For 7 crystals of space group P3m1, the maximum zone-centre phonon frequency without LO shift, minimum optical phonon frequency and formation energy were calculated with MACE-MPA-0+D3(BJ) using MACE, and the results are given below.

| crystal | max. phonon at Γ, no LO shift (cm⁻¹) | min. optical phonon at Γ (cm⁻¹) | formation energy (eV/atom) |
|---|---|---|---|
| GaBSbP | 447.34 | 81.00 | 0.00 |
| Sn4SeS7 | 313.91 | 70.01 | -0.53 |
| Mg2Zn4Te3Se3 | 314.93 | 22.87 | -0.66 |
| Zr2SeS3 | 319.66 | 20.37 | -1.56 |
| GaInSeS | 301.19 | 20.00 | -0.57 |
| In4I3Cl | 155.17 | 16.71 | -0.66 |
| ZrHfVS6 | 345.12 | -96.19 | -1.36 |

The formation energy is highest for GaBSbP (0.00 eV/atom) and lowest for Zr2SeS3 (-1.56 eV/atom). Crystals with a higher formation energy mostly have a higher minimum optical phonon frequency as well. The tendency does not hold for In4I3Cl and Zr2SeS3. Although the formation energy of In4I3Cl, -0.66 eV/atom, is higher than that of Zr2SeS3, -1.56 eV/atom, its minimum optical phonon frequency of 16.71 cm⁻¹ is lower than the 20.37 cm⁻¹ of Zr2SeS3. Splitting the table gives a mean formation energy of -1.01 eV/atom for the 4 crystals that contain sulfur and -0.44 eV/atom for all others. Phonon frequencies listed with a minus sign are imaginary. Their presence means the structure is not stable in this form. Calculations of this kind do not show whether all of these crystals can be made. Some exist only on paper.